In this exercise we look at 7 crystals of space group R3m. Their density of states near the Fermi level, Debye temperature and shear modulus were calculated with PBEsol, using the unnamed code, and are listed in the table.

\begin{tabular}{lrrr}
\hline
crystal & DOS within 0.2 eV of the Fermi level (states/eV per atom) & elastic Debye temperature (K) & shear modulus (GPa) \\
\hline
ZrAlCN & 0.057 & 646.90 & 102.3 \\
ZrVC & 0.825 & 433.80 & 60.4 \\
ZrTiGe & 0.500 & 290.33 & 32.6 \\
Si3Ge4Pb & 0.158 & 288.29 & 31.8 \\
Hf2GeSn & 0.500 & 233.52 & 40.0 \\
Li4Ag2PbBi & 0.204 & 204.37 & 19.4 \\
GaCuTe2 & 0.181 & 203.09 & 19.9 \\
\hline
\end{tabular}

The shear modulus and the density of states near the Fermi level show no clear relation in this table.